### Crystals of space group P4/mbm that contain palladium and their lattice parameter a and formation energy

The table below lists the lattice parameter a and formation energy of 8 crystals of space group P4/mbm that contain palladium, calculated with PBEsol in VASP.

| crystal | a (Å) | formation energy (eV/atom) |
|---|---|---|
| Ti2PdSi2 | 6.2120 | -0.87 |
| Lu2Pd2Si | 7.1377 | -0.77 |
| Lu2Pd2Sn | 7.5214 | -0.92 |
| Lu2CdPd2 | 7.5414 | -0.76 |
| Sc2Pd2Pb | 7.6045 | -0.78 |
| Lu2Pd2Pb | 7.6692 | -0.81 |
| Y2Pd2Pb | 7.7092 | -0.86 |
| Gd2Pd2Pb | 7.7374 | -0.84 |

Sorting the entries by lattice parameter a gives no recognizable pattern in the formation energy. The lattice parameter a ranges from 6.2120 Å for Ti2PdSi2 to 7.7374 Å for Gd2Pd2Pb. Averaged over the 4 crystals that contain lead, the lattice parameter a is 7.6801 Å, compared with 7.1031 Å for the rest.